**Calculated change in volume per atom and distance to the site's neighbours for sulfur-doped crystals**

Calculations with r2SCAN in VASP 6.6.1 gave the change in volume per atom and distance to the site's neighbours of 8 sulfur-doped crystals shown in the table.

\begin{tabular}{lrrrr}
\hline
crystal & crystal structure & defect & change in volume (\%) & mean distance to neighbours (Å) \\
\hline
BaI2 & P-62m & S-doped, cell of 27 atoms & -1.821 & 3.20 \\
GeSn2Te2Se & P3m1 & S-doped, cell of 24 atoms & -1.491 & 3.11 \\
BaCuP & P6\_3/mmc & S-doped, cell of 24 atoms & 0.050 & 2.63 \\
Sr2In2O5 & Ima2 & S-doped, cell of 36 atoms & 2.458 & 2.46 \\
ReB2 & P6\_3/mmc & S-doped, cell of 24 atoms & 3.124 & 2.03 \\
Sc3AlN4 & Cmmm & S-doped, cell of 32 atoms & 3.414 & 2.39 \\
Sr2NbAlO6 & Fm-3m & S-doped, cell of 40 atoms & 3.819 & 2.24 \\
Al2PN & R3m & S-doped, cell of 28 atoms & 4.479 & 2.44 \\
\hline
\end{tabular}

The data show a general tendency for change in volume per atom to fall as distance to the site's neighbours rises. S-doped Al2PN departs from the tendency relative to S-doped ReB2: distance to the site's neighbours 2.44 Å against 2.03 Å, change in volume per atom 4.479 % against 3.124 %. Its change in volume per atom is thus larger although its distance to the site's neighbours is larger.